Calculated volume per atom and Young's modulus for crystals of space group P2/m

Here are 13 crystals of space group P2/m with their volume per atom and Young's modulus. Every value comes from an LDA calculation in CP2K 2026.2.

| crystal | volume per atom (Å³) | Young's modulus (GPa) |
|---|---|---|
| BiSbTe3 | 32.815 | 61.48 |
| Bi4Te4SeS | 30.700 | 59.60 |
| BiSbTeSe2 | 28.256 | 68.78 |
| MoSnTe4 | 27.763 | 58.89 |
| Ge2Sn4Te3Se3 | 26.515 | 92.28 |
| Sb2TeSeS | 26.379 | 72.01 |
| NiSbTe4 | 25.972 | 50.16 |
| InCuBr4 | 25.150 | 28.09 |
| Al2Si2TeS | 23.514 | 44.55 |
| ZrSnSe2S2 | 22.982 | 53.23 |
| TiSnSe4 | 22.739 | 48.39 |
| Zr2TiSnS8 | 20.198 | 72.07 |
| Sc2AlInN4 | 10.629 | 340.81 |

BiSbTe3 has the largest volume per atom in the table, 32.815 Å³, while Sc2AlInN4 has the smallest, 10.629 Å³. In this table, volume per atom and Young's modulus show no clear relation. The mean volume per atom is 30.590 Å³ for the 3 crystals that contain bismuth and 23.184 Å³ for all the others.